Formation energy and density of states near the Fermi level for a set of crystals that contain arsenic

All the values in the table below come from calculations, not measurements: PBE in CP2K was used to work out the formation energy and density of states near the Fermi level of 14 crystals that contain arsenic.

\begin{tabular}{lrrr}
\hline
crystal & structure & formation energy (eV/atom) & DOS within 0.2 eV of the Fermi level (states/eV per atom) \\
\hline
Hf5As4C & R-3m & -0.9115 & 0.384 \\
ScAlAs2 & R-3m & -0.7232 & 0.184 \\
Ti2GaAs3 & P-6m2 & -0.5081 & 0.377 \\
Al2GaAsN2 & I-4m2 & -0.4802 & 0.145 \\
CaFeCoAs2 & I-4m2 & -0.4795 & 0.534 \\
ScGaInAs3 & I4mm & -0.4205 & 0.402 \\
Cd2AsCl & R-3m & -0.3924 & 0.206 \\
AlAsS4 & Cmmm & -0.1985 & 0.618 \\
In4Sb3As & P3m1 & -0.1175 & 0.045 \\
Ga3InAs2N2 & Pm & -0.0868 & 0.129 \\
TaNbBiAs & Imm2 & -0.0335 & 0.285 \\
CoCuAs4 & P-1 & -0.0277 & 0.274 \\
Zn3AsP & Cmme & 0.0075 & 0.193 \\
GaInAs2 & P4/mmm & 0.1145 & 0.397 \\
\hline
\end{tabular}

Knowing the formation energy of a crystal in this table tells us little about its density of states near the Fermi level. Of the crystals in the table, GaInAs2 has the highest formation energy, at 0.1145 eV/atom, and Hf5As4C has the lowest, at −0.9115 eV/atom. Al2GaAsN2 and CaFeCoAs2 have nearly the same formation energy (−0.4802 eV/atom and −0.4795 eV/atom), but their density of states near the Fermi level differs clearly: 0.145 states/eV per atom against 0.534 states/eV per atom.